We ran PBE calculations in GPAW on 7 films that contain indium, and the table shows the resulting electron affinity and ionisation energy. The crystal structures used here had been relaxed beforehand with PBEsol.

| crystal | crystal structure | film | electron affinity (eV) | ionisation energy (eV) |
|---|---|---|---|---|
| InTe(110) | C2/m | 16.6 Å | 4.98 | 5.12 |
| InAgSe2(100) | P4/nmm | 7.8 Å | 4.84 | 4.90 |
| In2AsN(110) | – | 9 Å, N at the surface | 4.62 | 4.79 |
| GaInAsP(010) | Cm | 6.1 Å | 4.61 | 5.05 |
| InAlSb2(11-20) | R3m | 6.7 Å | 4.51 | 4.61 |
| ScInN2(110) | – | 9 Å, Sc at the surface | 3.64 | 3.77 |
| Sc3In2N5(100) | – | 9 Å, Sc at the surface | 3.57 | 3.65 |

Looking at the ionisation energy, the values span from 3.65 eV for Sc3In2N5(100) to 5.12 eV for InTe(110). There is a general tendency for the electron affinity to be larger in crystals whose ionisation energy is higher, with some exceptions. The tendency does not hold for GaInAsP(010) and InAgSe2(100). Although the ionisation energy of GaInAsP(010) is higher (5.05 eV against 4.90 eV), its electron affinity is smaller than that of InAgSe2(100) (4.61 eV against 4.84 eV).